This table collects calculated degree of spin polarisation near the Fermi level and formation energy for 6 crystals that contain magnesium, obtained with PBEsol in SIESTA.

| crystal | degree of spin polarisation (%) | formation energy (eV/atom) |
|---|---|---|
| Mg2VFeO6 (P4/mmm) | 55.8 | -2.1273 |
| MgFeO3 (R-3) | 100.0 | -2.0313 |
| Mg2ZnCoO4 (P4mm) | 89.1 | -1.9644 |
| MgFeO2 (P4/mmm) | 58.5 | -1.7176 |
| MgVN2 (P6_3/mmc) | 30.3 | -1.3049 |
| MgTiPt2 (P4/mmm) | 3.0 | -0.9106 |

The degree of spin polarisation near the Fermi level ranges from 3.0 % for MgTiPt2 to 100.0 % for MgFeO3. As a tendency, formation energy and degree of spin polarisation near the Fermi level move in opposite directions across these crystals. Compare Mg2ZnCoO4 and Mg2VFeO6: the formation energy is -1.9644 eV/atom for Mg2ZnCoO4 and -2.1273 eV/atom for Mg2VFeO6, yet the degree of spin polarisation near the Fermi level of Mg2ZnCoO4, 89.1 %, is higher than that of Mg2VFeO6, 55.8 %.